## Table of shear modulus and elastic constant C33 for crystals of three elements

For this table I ran UPET 0.3.1 with PET-OMAD-S+D3(BJ) on 10 crystals of three elements and took their shear modulus and elastic constant C33 from the output.

```
crystal	structure	shear modulus (GPa)	C33 (GPa)
Mg5Te3Se2	I-4m2	10.73	51.03
Mg2SeS	P-4m2	13.15	62.10
InCuTe2	I-42d	17.76	68.22
LiGaSe2	P-3m1	24.78	74.03
Mg4AsBr5	P-62m	7.89	84.79
WMo3S8	P-6m2	51.94	101.83
In2SbP	P3m1	19.73	109.58
BaHfS3	P4mm	47.94	185.32
Hf2SiN4	I-42d	89.81	341.82
Si5PbC6	P31m	151.13	497.97
```

As far as I can see, elastic constant C33 and shear modulus tend to rise together here. An exception I noticed is Mg4AsBr5: its elastic constant C33 of 84.79 GPa is above the 62.10 GPa of Mg2SeS, but its shear modulus, 7.89 GPa, is lower than the 13.15 GPa I get for Mg2SeS.